### Calculated values of surface energy, work function and density of states near the Fermi level for films with (010) faces

This table collects calculated values of surface energy, work function and density of states near the Fermi level for 8 films with (010) faces. The calculations used PBEsol as implemented in GPAW 26.7.0.

| crystal | crystal structure | film | surface energy (J/m²) | work function (eV) | DOS within 0.2 eV of the Fermi level (states/eV per atom) |
|---|---|---|---|---|---|
| TaNb(010) | Cmmm | 7.0 Å | 2.472 | 4.8 | 1.31 |
| TaAl2Pt(010) | Pmc2_1 | 17.0 Å | 2.502 | 4.1 | 0.66 |
| PbBi(010) | P2_1/m | 9.0 Å | 0.388 | 4.0 | 0.42 |
| VCrAs2(010) | Pmc2_1 | 12.3 Å | 2.456 | 3.5 | 0.72 |
| Ba2Bi3(010) | Immm | 7.8 Å | 0.549 | 3.9 | 1.02 |
| FeCo(010) | Cmmm | 6.0 Å | 2.641 | 5.0 | 0.88 |
| FeNiF4(010) | Cmmm | 6.7 Å | 0.380 | 5.5 | 0.91 |
| FeNiB2(010) | Amm2 | 8.6 Å | 3.299 | 4.8 | 0.57 |

Of all crystals in the table, FeNiB2(010) has the highest surface energy, at 3.299 J/m². The lowest surface energy belongs to FeNiF4(010), at 0.380 J/m². No clear trend links the surface energy to the density of states near the Fermi level here.